Calculated density of states near the Fermi level and Fermi velocity of crystals that contain carbon

For 8 crystals that contain carbon, we collect here the density of states near the Fermi level and Fermi velocity as obtained from SCAN calculations carried out in VASP 6.6.1. The geometries were taken from an earlier relaxation with PBE. The mean atomic mass listed in the table follows from the formula alone and was not computed.

<table>
<tr><th>crystal</th><th>DOS within 0.2 eV of the Fermi level (states/eV per atom)</th><th>mean atomic mass (u)</th><th>mean Fermi velocity (×10⁵ m/s)</th></tr>
<tr><td>TiVCN (R3m)</td><td>0.4</td><td>31.2</td><td>4.3</td></tr>
<tr><td>HfCrCN (R3m)</td><td>0.2</td><td>64.1</td><td>4.4</td></tr>
<tr><td>TaVSiC (R3m)</td><td>0.9</td><td>68.0</td><td>3.5</td></tr>
<tr><td>TaNbCN (Pmm2)</td><td>0.5</td><td>75.0</td><td>3.8</td></tr>
<tr><td>HfMoCN (R3m)</td><td>0.4</td><td>75.1</td><td>5.3</td></tr>
<tr><td>TiWC (R3m)</td><td>0.7</td><td>81.2</td><td>2.6</td></tr>
<tr><td>HfTaC2 (R-3m)</td><td>0.3</td><td>95.9</td><td>7.7</td></tr>
<tr><td>HfWCN (R3m)</td><td>0.3</td><td>97.1</td><td>6.6</td></tr>
</table>

Of all entries, HfTaC2 shows the highest Fermi velocity and TiWC the lowest. A higher density of states near the Fermi level generally goes along with a lower Fermi velocity in this set. An example of an exception is provided by HfTaC2 and HfCrCN. The density of states near the Fermi level is higher for HfTaC2 (0.3 states/eV per atom) than for HfCrCN (0.2 states/eV per atom), but the Fermi velocity is higher for HfTaC2, at 7.7 ×10⁵ m/s against 4.4 ×10⁵ m/s. A consistent rise in Fermi velocity appears down the group in the series HfCrCN 4.4 ×10⁵ m/s, HfMoCN 5.3 ×10⁵ m/s, HfWCN 6.6 ×10⁵ m/s.